This table holds calculated elastic constant C13, c-axis lattice thermal conductivity at 300 K, elastic constant C11 and elastic constant C12 for 9 crystals that contain nitrogen. The calculations used PET-OMat-S+D3(BJ) and were run in UPET 0.3.1. The calculations here do not establish that each crystal can be made. A few of them exist only on paper.

| crystal | structure | C13 (GPa) | c-axis lattice thermal conductivity at 300 K (W/(m K)) | C11 (GPa) | C12 (GPa) |
|---|---|---|---|---|---|
| ZnSiN2 | R-3m | 132.76 | 7.4 | 512.9 | 144 |
| ScAlIn2N4 | R3m | 89.45 | 5.8 | 363.5 | 132 |
| YScIn2N4 | R3m | 90.71 | 5.7 | 329.3 | 105 |
| YGaN2 | P-4m2 | 109.50 | 13.7 | 227.5 | 58 |
| ScInN2 | P3m1 | 101.40 | 44.2 | 216.4 | 114 |
| InN | wurtzite | 84.03 | 124.3 | 211.0 | 97 |
| Al2GaP2N | I-4m2 | 78.80 | 20.4 | 210.4 | 45 |
| YScN2 | P-4m2 | 116.94 | 33.9 | 193.0 | 82 |
| YInN2 | P-4m2 | 102.87 | 28.7 | 181.4 | 69 |

Crystals with a higher elastic constant C11 mostly have a lower c-axis lattice thermal conductivity at 300 K. An exception to this is InN. Its elastic constant C11 (211.0 GPa) is higher than that of YInN2 (181.4 GPa), yet its c-axis lattice thermal conductivity at 300 K (124.3 W/(m K)) is higher than the 28.7 W/(m K) of YInN2.